**Band gap and lattice parameter a results for crystals with the cubic perovskite structure**

The following band gap and lattice parameter a values were obtained from SIESTA calculations with vdW-DF-cx. The set comprised 12 crystals with the cubic perovskite structure.

| crystal | band gap (eV) | a (Å) |
|---|---|---|
| SrZrO3 | 3.26 | 4.1377 |
| KBaH3 | 1.88 | 4.6754 |
| PbTiO3 | 1.65 | 3.9389 |
| SrTiO3 | 1.83 | 3.9085 |
| BaZrO3 | 3.09 | 4.1985 |
| BaCuH3 | 0.00 | 3.8916 |
| CsSnBr3 | 0.52 | 5.8405 |
| TiGeO3 | 1.98 | 3.8582 |
| CaTiO3 | 1.89 | 3.8562 |
| SrNbO3 | 0.00 | 4.0296 |
| PbGeO3 | 0.00 | 3.8864 |
| BaScO3 | 0.00 | 4.1629 |

The lattice parameter a of SrTiO3 (3.9085 Å) was close to that of PbGeO3 (3.8864 Å), while the band gap differed markedly, at 1.83 eV and 0.00 eV. No clear relation between the lattice parameter a and the band gap was found in this table.